For 11 crystals of three elements, the band gaps were computed at the TPSS level with VASP 6.6.1. The results are collected in the table. The crystal structures were relaxed beforehand with PBE+D3(BJ). The column of mean atomic masses is taken from the formulas and does not stem from the calculations.

| crystal | structure | band gap (eV) | mean atomic mass (u) |
|---|---|---|---|
| AlB3As4 | Imm2 | 0.00 | 45 |
| GeSeS | P3m1 | 0.00 | 61 |
| NaHS | P2_1/m | 3.64 | 19 |
| Ta2Se3S | Pm | 0.00 | 105 |
| WMoTe4 | P-6m2 | 0.61 | 132 |
| WMoSe4 | P-6m2 | 0.76 | 99 |
| WSeS | R3m | 0.82 | 98 |
| SnSeS | P3m1 | 0.80 | 77 |
| Mg2PbBr6 | R3m | 2.78 | 82 |
| WMoS4 | P-6m2 | 0.81 | 68 |
| AlBAs2 | P-6m2 | 0.00 | 47 |

No clear relation between the band gap and the mean atomic mass is apparent in this table.